### Crystals of space group C2/m and their calculated band gap and mean nearest-neighbour distance

The following table summarizes the band gap and mean nearest-neighbour distance of 18 crystals of space group C2/m, as calculated with VASP at the SCAN level. Unlike the other columns, the mean atomic mass is determined by the composition alone and was not calculated.

```
crystal    band gap (eV)  mean nearest-neighbour distance (Å)  mean atomic mass (u)
YAl6GaN8            3.31                                1.986                 27.04
Si5Ge               0.53                                2.352                 35.51
ZrHf5C6             0.00                                2.307                 87.98
Mg4HfSiO8           3.99                                1.890                 30.84
Ge3Te2Se            0.20                                2.876                 92.01
Sr2SO5              3.41                                1.780                 35.91
Sc5ZrN6             0.00                                2.247                 33.34
ZnSnO3              1.94                                1.968                 46.42
FeCo2Ni             0.00                                2.415                 58.10
Ta4Co7Cu            0.00                                2.461                 99.99
Nb2Mo3              0.00                                2.709                 94.73
LiCrO2              2.77                                2.023                 22.73
Al6GaInN8           3.05                                2.005                 28.66
TaPb2BiO6           1.92                                2.123                 90.03
SiGe2               0.68                                2.383                 57.78
ZrHf5N6             0.00                                2.236                 88.98
Hf4TiN5             0.00                                2.194                 83.19
Al13Os4             0.00                                2.536                 65.39
```

The smallest mean nearest-neighbour distance is obtained for Sr2SO5, with 1.780 Å, and the largest for Ge3Te2Se, with 2.876 Å. In most cases, the mean nearest-neighbour distance is smaller where the band gap is larger. A deviation is observed for SiGe2 compared with Hf4TiN5. Its band gap is larger (0.68 eV against 0.00 eV), but its mean nearest-neighbour distance (2.383 Å) is larger than that of Hf4TiN5 (2.194 Å).